Calculated net spin moments per atom for crystals that contain cobalt

This table gives 7 crystals that contain cobalt with their net spin moments per atom, calculated in GPAW 26.7.0 with local orbitals with PBE. The mean atomic mass column comes from the formula, not from the calculations. Calculations like these say nothing on whether all the crystals can be made. Some of them exist only on paper.

| crystal | structure | net moment per atom (μB) | mean atomic mass (u) |
|---|---|---|---|
| InCoAu2Sb | P3m1 | 0.35 | 137.9 |
| CoRu2Sn | Heusler | 0.74 | 94.9 |
| TaCo4Mo | F-43m | 0.26 | 85.4 |
| Co2Cu4PdPt | P4mm | 0.48 | 84.2 |
| CoCu3 | Fm-3m | 0.37 | 62.4 |
| TiCo6SiGe5 | P-6m2 | 0.00 | 61.0 |
| TiCo | CsCl type | 0.42 | 53.4 |

Between net spin moment per atom and mean atomic mass the table shows no evident link. Of all entries, CoRu2Sn has the largest net spin moment per atom, 0.74 μB, and TiCo6SiGe5 the smallest net spin moment per atom, 0.00 μB.